### Calculated density and volume per atom of crystals of space group Pn-3m that contain tin

For 6 crystals of space group Pn-3m that contain tin, we calculated density and volume per atom with MACE-MPA-0, using MACE 0.3.16. The results are given in the following table. The mean atomic mass listed in the table is not a calculated result. It follows directly from the chemical formula.

```
crystal,mean atomic mass (u),density (g/cm³),volume per atom (Å³)
Sn3Bi2,155,6.5,39.6
Sn3Sb2,120,5.4,37.1
Sn3As2,101,5.5,30.8
Sn3P2,84,4.9,28.3
Ni3Cu2PdSn2,81,9.6,14.0
V2CoNi3Sn2,72,8.7,13.8
```

The largest volume per atom in the table belongs to Sn3Bi2, at 39.6 Å³, and the smallest to V2CoNi3Sn2, at 13.8 Å³. Sorting the crystals by volume per atom gives exactly the same order as sorting them by mean atomic mass, with no exception. The series Sn3P2 28.3 Å³, Sn3As2 30.8 Å³, Sn3Sb2 37.1 Å³, Sn3Bi2 39.6 Å³ replaces one element by the next one down the same group, and the volume per atom increases with every step.